### Calculated maximum gap near the Fermi level, defect formation energy and maximum shift of a host atom for silicon interstitials

Below you'll find 11 silicon interstitials with their maximum gap near the Fermi level, defect formation energy and maximum shift of a host atom. These are calculated values. The method was PBEsol, run in the unnamed code.

```
crystal,crystal structure,defect,max. gap near the Fermi level (eV),defect formation energy (eV),max. shift of a host atom (Å)
SiGeO4,C222_1,"Si interstitial, cell of 25 atoms",2.5,2.56,0.8
YScSi2O7,C2/m,"Si interstitial, cell of 45 atoms",2.3,4.39,0.9
Si2N2O,Cmc2_1,"Si interstitial, cell of 41 atoms",2.3,5.12,0.6
Si3Ge3N8,C2,"Si interstitial, cell of 29 atoms",1.4,5.99,1.1
ZnCdSi2O6,R3,"Si interstitial, cell of 41 atoms",1.3,5.90,0.5
Zn2SiO4,I-42d,"Si interstitial, cell of 29 atoms",1.1,4.02,1.3
ZrSiC2,R3m,"Si interstitial, cell of 65 atoms",0.8,0.68,0.2
Si4Ge,C2,"Si interstitial, cell of 31 atoms",0.4,3.36,0.2
Si,diamond,"Si interstitial, cell of 55 atoms",0.4,2.97,0.1
SiC,P6_3mc,"Si interstitial, cell of 33 atoms",0.3,9.60,0.2
Si3Ge11,Cm,"Si interstitial, cell of 43 atoms",0.3,3.48,0.2
```

- Averaged over the 5 crystals that contain oxygen, the maximum gap near the Fermi level is 1.9 eV. For the rest it is 0.6 eV.
- Crystals with a larger maximum shift of a host atom mostly have a larger maximum gap near the Fermi level as well. It is a tendency, not a strict rule.
- The Si interstitial in Zn2SiO4 is one case that doesn't fit. Its maximum shift of a host atom of 1.3 Å is larger than the 0.6 Å of the Si interstitial in Si2N2O. Its maximum gap near the Fermi level of 1.1 eV is smaller than the 2.3 eV of the Si interstitial in Si2N2O.

Each defect is neutral. Its energy is for atoms exchanged with the pure elements.